**Table of c-axis phonon-limited resistivity at 300 K and volume per atom for crystals of space group P6/mmm**

Below are 8 crystals of space group P6/mmm, each with its c-axis phonon-limited resistivity at 300 K and volume per atom as calculated with PBEsol in the unnamed plane-wave code.

| crystal | c-axis phonon-limited resistivity at 300 K (μΩ cm) | volume per atom (Å³) |
|---|---|---|
| LaRh3B2 | 14.16 | 13.36 |
| Nb4Al3 | 38.08 | 16.46 |
| CaCu5 | 4.00 | 14.47 |
| LaCu5 | 14.22 | 15.16 |
| SrAg5 | 4.75 | 20.85 |
| LaPt5 | 13.79 | 18.28 |
| LaIr3B2 | 39.39 | 13.63 |
| VB2 | 6.32 | 7.66 |

Knowing the c-axis phonon-limited resistivity at 300 K of a crystal in this table tells us little about its volume per atom. The volume per atom ranges from 7.66 Å³ for VB2 up to 20.85 Å³ for SrAg5. Split the table: 3 crystals contain boron. Their mean volume per atom is 11.55 Å³, against 17.04 Å³ for the rest.